Table: net spin moment per atom, bulk modulus and shear modulus for crystals of space group Pmn2_1

The table below gives the net spin moment per atom, bulk modulus and shear modulus of 10 crystals of space group Pmn2_1, all calculated with PBEsol in the unnamed plane-wave code.

<table>
<tr><th>crystal</th><th>net moment per atom (μB)</th><th>bulk modulus (GPa)</th><th>shear modulus (GPa)</th></tr>
<tr><td>VWO4</td><td>0.24</td><td>103</td><td>54.77</td></tr>
<tr><td>GdYSc2O6</td><td>0.70</td><td>176</td><td>85.50</td></tr>
<tr><td>MnFeB2</td><td>0.77</td><td>300</td><td>176.10</td></tr>
<tr><td>MgCoO2</td><td>0.75</td><td>123</td><td>28.15</td></tr>
<tr><td>Mn2PtRuP2</td><td>1.01</td><td>204</td><td>69.31</td></tr>
<tr><td>NbVO4</td><td>0.33</td><td>93</td><td>45.87</td></tr>
<tr><td>NbCrO4</td><td>0.50</td><td>90</td><td>56.00</td></tr>
<tr><td>TiVO4</td><td>0.17</td><td>90</td><td>57.62</td></tr>
<tr><td>TaCrO4</td><td>0.50</td><td>82</td><td>57.71</td></tr>
<tr><td>VSnO4</td><td>0.17</td><td>68</td><td>44.30</td></tr>
</table>

Averaged over the 4 crystals that contain vanadium, the net spin moment per atom is 0.23 μB, against 0.70 μB for the rest. Crystals with a higher bulk modulus mostly have a larger net spin moment per atom as well, though not without exceptions. Not every pair follows the tendency. VWO4 has a higher bulk modulus than NbCrO4 (103 GPa against 90 GPa), yet its net spin moment per atom of 0.24 μB is smaller than the 0.50 μB of NbCrO4.